## Densities of states near the Fermi level, computed for crystals of space group P6_3/mmc

Calculations with LDA in FLEUR MaX-R8.1 gave the densities of states near the Fermi level of 7 crystals of space group P6_3/mmc shown in the table. Before the property calculations, each structure was relaxed with PBE+D3(BJ). The mean atomic mass is not a calculated result. It follows from the chemical formula.

| crystal | DOS within 0.2 eV of the Fermi level (states/eV per atom) | mean atomic mass (u) |
|---|---|---|
| GaTe | 0.02 | 98.66 |
| GaSe | 0.33 | 74.35 |
| GaS | 0.38 | 50.89 |
| GeS2 | 0.39 | 45.58 |
| SnSe2 | 0.42 | 92.22 |
| Mg2BiTe2 | 0.81 | 102.56 |
| TaO2 | 0.90 | 70.98 |

No clear dependence of mean atomic mass on density of states near the Fermi level is apparent in these data. Density of states near the Fermi level: maximum 0.90 states/eV per atom for TaO2, minimum 0.02 states/eV per atom for GaTe.